# Elemental crystals: density and volume per atom

15 elemental crystals, each with its density and volume per atom. The numbers come from my BLYP+D3(BJ) calculations in the unnamed plane-wave code.

| crystal | density (g/cm³) | volume per atom (Å³) |
|---|---|---|
| Ta (bcc) | 17.23 | 17.4 |
| C (P6_3/mmc) | 3.50 | 5.7 |
| Cu (fcc) | 9.49 | 11.1 |
| Ni (bcc) | 9.17 | 10.6 |
| Mo (P6/mmm) | 9.82 | 16.2 |
| W (bcc) | 19.42 | 15.7 |
| Co (hcp) | 9.26 | 10.6 |
| Cu (hcp) | 9.48 | 11.1 |
| Sn (I4/mmm) | 7.13 | 27.6 |
| Al (hcp) | 2.84 | 15.8 |
| Sb (I4/mmm) | 7.39 | 27.4 |
| Al (bcc) | 2.79 | 16.1 |
| Al (fcc) | 2.89 | 15.5 |
| Ir (fcc) | 22.23 | 14.4 |
| In (bcc) | 7.01 | 27.2 |

Of all entries, Sn has the largest volume per atom (27.6 Å³) and C the smallest (5.7 Å³). There is no obvious link between the volume per atom and the density in these data. Density follows from two numbers: the mean atomic mass and the volume per atom. Taking u over Å³ and multiplying by 1.6605 yields g/cm³. For W and Al (hcp) the volume per atom is almost equal (15.7 Å³, 15.8 Å³). Their densities differ clearly, 19.42 g/cm³ and 2.84 g/cm³.